I used GPAW 26.7.0 with r2SCAN to calculate the density, formation energy and band gap of 8 crystals that contain hydrogen. The table collects the results.

```
crystal                    density (g/cm³)  formation energy (eV/atom)  band gap (eV)
MgCdB4H16 (Cmm2)                     1.663                      -0.127          5.077
BaCdFeH6 (F-43m)                     5.243                      -0.143          1.861
Ca2HgH6 (I4/mmm)                     4.630                      -0.216          0.000
K2PdH4 (I4/mmm)                      2.466                      -0.364          3.031
Ca2ZnH6 (I4/mmm)                     2.791                      -0.411          1.216
CsSrH3 (cubic perovskite)            3.228                      -0.480          3.272
ZrH (P4_2/mmc)                       5.857                      -0.499          0.000
GaH2F (P4/mmm)                       3.274                      -0.735          0.000
```

- In most pairs of crystals, the one with the higher density has the smaller band gap.
- One deviation concerns BaCdFeH6 and GaH2F: with 5.243 g/cm³ against 3.274 g/cm³, BaCdFeH6 has the higher density, yet its band gap, 1.861 eV, is larger than the 0.000 eV of GaH2F.
- The density ranges from 1.663 g/cm³ for MgCdB4H16 to 5.857 g/cm³ for ZrH.
- The crystals CsSrH3 and GaH2F have nearly the same density (3.228 g/cm³ and 3.274 g/cm³), but their band gap differs clearly: 3.272 eV against 0.000 eV.